The table lists the calculated bulk modulus, shear modulus, formation energy and Poisson's ratio of 9 crystals that contain germanium, obtained at the r2SCAN+rVV10 level with the unnamed plane-wave code.

```
crystal     structure  bulk modulus (GPa)  shear modulus (GPa)  formation energy (eV/atom)  Poisson's ratio
Ge2SeS           R-3m                  68                 52.1                       -0.19             0.19
LaYGeI2          P2/m                  26                 15.5                       -1.63             0.25
SiGe             Imm2                  87                 63.1                        0.01             0.21
GeS              Pnma                  30                 22.9                       -0.34             0.19
SiGe         wurtzite                  86                 63.5                        0.03             0.20
GePb3Se4         C2/m                  24                 12.2                       -0.38             0.29
Ge2SeS         Pmc2_1                  30                 21.9                       -0.27             0.21
GeSe             Pnma                  28                 19.5                       -0.21             0.22
GeSnPb6Se8         Cm                  24                 12.5                       -0.41             0.28
```

Broadly, the crystals with the higher bulk moduli were also those with the higher formation energies. One exception was LaYGeI2 compared with GePb3Se4. Its bulk modulus was higher, at 26 GPa versus 24 GPa, but its formation energy, at -1.63 eV/atom, was lower than the -0.38 eV/atom of GePb3Se4.